Below are calculated values of the minimum direct gap and effective hole mass for 10 crystals that contain nitrogen. The method is TPSS, and the program is VASP. The crystal structures had been relaxed with r2SCAN before these calculations. The column with the mean atomic mass is not a computed result. It is derived from the formula.

| crystal | minimum direct gap (eV) | hole mass (mₑ) | mean atomic mass (u) |
|---|---|---|---|
| TaCuN2 (R-3m) | 0.86 | 0.326 | 68 |
| Sc2AlInN4 (Cmmm) | 0.97 | 0.298 | 36 |
| ScAlIn2N4 (I-4m2) | 1.21 | 0.828 | 45 |
| TaAgN2 (R-3m) | 1.22 | 0.330 | 79 |
| LiTaN2 (R-3m) | 1.95 | 0.354 | 54 |
| ScGa5N6 (P3m1) | 2.01 | 0.530 | 40 |
| Sc2Al3InN6 (Cm) | 2.07 | 0.744 | 31 |
| ScAl5N6 (P3m1) | 3.05 | 1.400 | 22 |
| GaAl3N4 (Cc) | 3.26 | 0.585 | 26 |
| Li14P2N6O3 (P-3) | 4.13 | 2.346 | 12 |

Of all crystals in the table, Li14P2N6O3 has the largest effective hole mass, at 2.346 mₑ. The smallest effective hole mass belongs to Sc2AlInN4, at 0.298 mₑ. In most cases, a larger minimum direct gap goes with a larger effective hole mass. The tendency fails for ScGa5N6 and ScAlIn2N4. Of the two, ScGa5N6 has the larger minimum direct gap, with 2.01 eV against 1.21 eV. But the effective hole mass of ScGa5N6 is smaller: 0.530 mₑ against 0.828 mₑ. Among the crystals, 3 contain tantalum. Their mean effective hole mass is 0.337 mₑ, against 0.962 mₑ for the rest.